## Computed band gaps of crystals of space group R-3m

This table collects calculated band gaps for 8 crystals of space group R-3m. The calculations used r2SCAN and were carried out in VASP. The calculations use geometries relaxed earlier with PBE+D3(BJ). The mean atomic mass is computed from the formula and is not an output of the calculations.

| crystal | band gap (eV) | mean atomic mass (u) |
|---|---|---|
| Sb2Te3 | 0.00 | 125 |
| HgBiO2 | 0.00 | 110 |
| HfIN | 1.20 | 106 |
| Sb2Se3 | 0.00 | 96 |
| ZrBr | 0.00 | 86 |
| Sb2S3 | 0.36 | 68 |
| NiCl2 | 2.15 | 43 |
| CaCl2 | 5.76 | 37 |

- Crystals that contain antimony, 3 in total, average 0.12 eV in band gap, compared with 1.82 eV for the remaining ones.
- Crystals with a larger band gap tend to have a lower mean atomic mass, though not without exception.
- Compare HfIN and ZrBr: the band gap is 1.20 eV for HfIN and 0.00 eV for ZrBr, so HfIN has the larger band gap. Its mean atomic mass is nevertheless higher, at 106 u against 86 u.